We calculated the densities of states near the Fermi level of 9 crystals that contain selenium with LAK, using VASP, and the results are collected in the table. Before these calculations, the structures had been relaxed with a different method, PBEsol. The column for mean atomic mass is determined by the formula alone, not by the calculations.

```
crystal       structure  mean atomic mass (u)  DOS within 0.2 eV of the Fermi level (states/eV per atom)
V2SeS              C2/m                    53                                                       0.88
In2Sb2Te4SeS       Imm2                   109                                                       0.31
HgSnTeSe         P4/mmm                   131                                                       0.22
ZrHfSe4            R-3m                    98                                                       0.22
HfCdSeO2         P4/mmm                    80                                                       0.16
CsLaZr2Se6        P-6m2                    93                                                       0.16
CdSnTeSe         P4/mmm                   109                                                       0.15
ZrCdSeO2         P4/mmm                    63                                                       0.15
TiCdSeO2         P4/mmm                    54                                                       0.11
```

- No crystal in the table exceeds V2SeS in density of states near the Fermi level, which reaches 0.88 states/eV per atom there, and none falls below TiCdSeO2, at 0.11 states/eV per atom.
- The density of states near the Fermi level and the mean atomic mass do not appear to be connected in any evident way here.
- Grouping by whether they contain cadmium, we find a mean density of states near the Fermi level of 0.14 states/eV per atom for the 4 that do and 0.36 states/eV per atom for those that do not.
- Consider the series TiCdSeO2 0.11 states/eV per atom, ZrCdSeO2 0.15 states/eV per atom, HfCdSeO2 0.16 states/eV per atom. Only one element changes, moving down its group, and each step brings a larger value of the density of states near the Fermi level.